For 8 crystals of two elements, the table gives the densities of states near the Fermi level. These are calculated values, obtained with optPBE-vdW in VASP. We took the structures as relaxed with PBEsol and did not relax them again. Only the mean atomic mass is not a calculated result. It is obtained from the chemical formula.

| crystal | DOS within 0.2 eV of the Fermi level (states/eV per atom) | mean atomic mass (u) |
|---|---|---|
| MnPd7 (Cmmm) | 1.50 | 100.0 |
| MnNi7 (Cmmm) | 1.37 | 58.2 |
| MnPt7 (Cmmm) | 1.21 | 177.6 |
| Co2Ni (I4/mmm) | 1.11 | 58.9 |
| FeCo8 (I4/mmm) | 1.06 | 58.6 |
| FeNi3 (Cu3Au type) | 0.78 | 58.0 |
| RuGe (C2/m) | 0.69 | 86.8 |
| Au5Sn (R32) | 0.27 | 183.9 |

In this table, MnPd7 has the highest density of states near the Fermi level, at 1.50 states/eV per atom, and Au5Sn the lowest, at 0.27 states/eV per atom. Sorting the crystals by mean atomic mass does not put them in any recognizable order of density of states near the Fermi level. The mean atomic mass of MnNi7 (58.2 u) is close to that of FeNi3 (58.0 u), yet their density of states near the Fermi level differs clearly, at 1.37 states/eV per atom and 0.78 states/eV per atom.